This table contains calculated values of the Fermi velocities for 14 crystals of two elements. The calculations were made with LDA (VWN) in FLEUR. Prior to these calculations, the structures had been relaxed with r2SCAN+D3(BJ). Values of the mean atomic mass derive from the formula rather than from the calculations.

```
crystal  structure  mean atomic mass (u)  mean Fermi velocity (×10⁵ m/s)
Sr2N          R-3m                    63                           4.561
CuTe          Pmmn                    96                           6.631
CuO2          R-3m                    32                           2.247
TiSe2    CdI2 type                    69                           3.642
TiTe2          R3m                   101                           2.283
CuI      rock salt                    95                           4.038
TiS2     CdI2 type                    37                           2.885
TiS2           R3m                    37                           1.518
MgSe2    CdI2 type                    61                           4.004
TiSe2          R3m                    69                           1.801
TiTe2    CdI2 type                   101                           3.978
Ca2N          R-3m                    31                           4.485
AuF         I4/mmm                   108                           2.036
NbS2           R3m                    52                           2.295
```

CuTe has the highest Fermi velocity of the table, 6.631 ×10⁵ m/s, and TiS2 (R3m) the lowest, 1.518 ×10⁵ m/s. Sorting by the Fermi velocity does not bring the mean atomic mass into any recognisable order.

Sr2N and Ca2N have nearly the same Fermi velocity (4.561 ×10⁵ m/s and 4.485 ×10⁵ m/s), but their mean atomic mass differs clearly (63 u and 31 u). Along TiS2 (R3m) 1.518 ×10⁵ m/s, TiSe2 (R3m) 1.801 ×10⁵ m/s, TiTe2 (R3m) 2.283 ×10⁵ m/s, where only one element changes down a group, the Fermi velocity increases at every step.